### Maximum zone-centre phonon frequency without LO shift, mean nearest-neighbour distance and band gap for a set of crystals that contain oxygen

The table lists maximum zone-centre phonon frequency without LO shift, mean nearest-neighbour distance and band gap for 11 crystals that contain oxygen, calculated with PBEsol in VASP.

```
crystal,"max. phonon at Γ, no LO shift (cm⁻¹)",mean nearest-neighbour distance (Å),band gap (eV)
SiO2 (P2_12_12_1),1184.4,1.620,5.553
WSiO4 (F-43m),1066.0,1.667,0.000
CrMoO6 (P4mm),1048.2,1.710,0.000
Ni3O2 (R-3m),697.1,1.768,0.000
HfSiO4 (Pmmm),952.0,1.890,1.890
HfTi2SnO8 (P2),799.1,1.946,3.104
VO (rock salt),242.7,2.065,0.000
MgPbO3 (R3c),563.5,2.075,0.987
FeCoO2 (P4/mmm),432.6,2.094,0.000
BaMgHfTiO6 (F-43m),848.6,2.135,1.519
BaSr3O4 (Pm-3m),291.5,2.619,2.313
```

- The largest mean nearest-neighbour distance in the table belongs to BaSr3O4 (2.619 Å), the smallest to SiO2 (1.620 Å).
- The data show a tendency for mean nearest-neighbour distance to decrease as maximum zone-centre phonon frequency without LO shift increases: entries with a higher maximum zone-centre phonon frequency without LO shift mostly have a smaller mean nearest-neighbour distance.
- BaMgHfTiO6 and VO do not follow this tendency. BaMgHfTiO6 has the higher maximum zone-centre phonon frequency without LO shift (848.6 cm⁻¹ against 242.7 cm⁻¹), but its mean nearest-neighbour distance is larger (2.135 Å against 2.065 Å).